For 13 crystals that contain gallium, the density and mean nearest-neighbour distance were calculated with HSE06+D3. The calculations were run in VASP, and the results are collected in the table below. The mean atomic mass is determined by the formula and does not depend on the calculations.

| crystal | structure | density (g/cm³) | mean nearest-neighbour distance (Å) | mean atomic mass (u) |
|---|---|---|---|---|
| AlGa3Te10 | P1 | 5.489 | 2.654 | 108.0 |
| AlGaTe5 | Cm | 5.291 | 2.655 | 105.0 |
| Al3GaTe10 | P1 | 5.144 | 2.652 | 101.9 |
| Ga2TeSe | P-6m2 | 5.162 | 2.506 | 86.5 |
| Ga7InTe3Se5 | P3m1 | 5.165 | 2.521 | 86.3 |
| GaSe | R-3m | 4.906 | 2.452 | 74.3 |
| Ga4Se3S | Pm | 4.659 | 2.411 | 68.5 |
| Ga2SeS | Cm | 4.209 | 2.382 | 62.6 |
| Mg2Ga2Te2S3 | P-3m1 | 4.167 | 2.428 | 59.9 |
| GaInS3 | Cmc2_1 | 4.135 | 2.325 | 56.1 |
| GaS | R-3m | 3.824 | 2.330 | 50.9 |
| NbGaF8 | Cmmm | 4.030 | 1.842 | 31.5 |
| GaBN2 | P-6m2 | 3.375 | 1.682 | 27.1 |

The table shows a tendency for the density to grow as the mean atomic mass grows. The tendency does not hold for Al3GaTe10 and Ga7InTe3Se5: Al3GaTe10 has the higher mean atomic mass, 101.9 u against 86.3 u, but a lower density, 5.144 g/cm³ against 5.165 g/cm³. The density ranges from 3.375 g/cm³ for GaBN2 to 5.489 g/cm³ for AlGa3Te10. A mean density of 5.308 g/cm³ is found for the 3 crystals that contain aluminium. The rest of the table gives a mean of 4.363 g/cm³.